For 10 crystals of two elements the calculated band gaps are given below. The calculations used HSEsol and were run in VASP 6.6.1. The structures used here come from earlier relaxations with PBE. The mean atomic mass column comes from the formulas, not from the calculations.

```
crystal     structure  mean atomic mass (u)  band gap (eV)
SrC2           I4/mmm                  37.2          2.861
BeSe      zinc blende                  44.0          3.455
SnO2           P3_221                  50.2          3.336
CeO2         fluorite                  57.4          3.425
Na2Te    antifluorite                  57.9          2.690
HfO2           P2_1/c                  70.2          5.476
Ta2S5            Pmmn                  74.6          1.864
Ta2S5            Pmm2                  74.6          0.000
InSe             Pnnm                  96.9          1.475
HgTe        rock salt                 164.1          0.000
```

The mean band gap is 4.079 eV for the 3 crystals that contain oxygen and 1.764 eV for the rest. There is a tendency for the mean atomic mass to go down as the band gap goes up, with some exceptions. HfO2 and SrC2 go against this tendency. HfO2 has the larger band gap (5.476 eV against 2.861 eV), yet its mean atomic mass is higher (70.2 u against 37.2 u).